Calculated volume per atom, Fermi velocity and lattice parameter c of crystals of the CdI2 type

I used VASP with rev-vdW-DF2 to calculate the volume per atom, Fermi velocity and lattice parameter c of 15 crystals of the CdI2 type. The table collects the results.

```
crystal	volume per atom (Å³)	mean Fermi velocity (×10⁵ m/s)	c (Å)
CrSe2	19.8	3.7	5.638
NbS2	18.9	4.6	5.845
CoN2	8.4	3.2	3.875
RuSe2	19.4	2.7	5.302
MoS2	17.6	3.8	5.981
MgSe2	22.5	3.9	4.663
Te2C	20.9	6.8	6.408
PtRu2	14.2	5.1	6.682
Se2C	16.7	5.8	6.018
WSe2	20.5	4.1	6.565
FeCl2	20.3	1.5	5.819
IrRu2	13.8	5.9	6.604
VS2	16.7	3.2	5.759
CrS2	16.7	2.7	5.297
RuS2	16.6	2.3	4.974
```

Of the crystals listed, PtRu2 has the largest lattice parameter c (6.682 Å) and CoN2 the smallest lattice parameter c (3.875 Å). In most pairs of crystals, the one with the larger lattice parameter c also has the higher Fermi velocity. The tendency does not hold for FeCl2 and MgSe2. The lattice parameter c of FeCl2 is larger (5.819 Å against 4.663 Å), but its Fermi velocity (1.5 ×10⁵ m/s) is lower than that of MgSe2 (3.9 ×10⁵ m/s). With a lattice parameter c of 5.845 Å for NbS2 and 5.819 Å for FeCl2, the two are close in lattice parameter c. Their Fermi velocity, however, is 4.6 ×10⁵ m/s and 1.5 ×10⁵ m/s.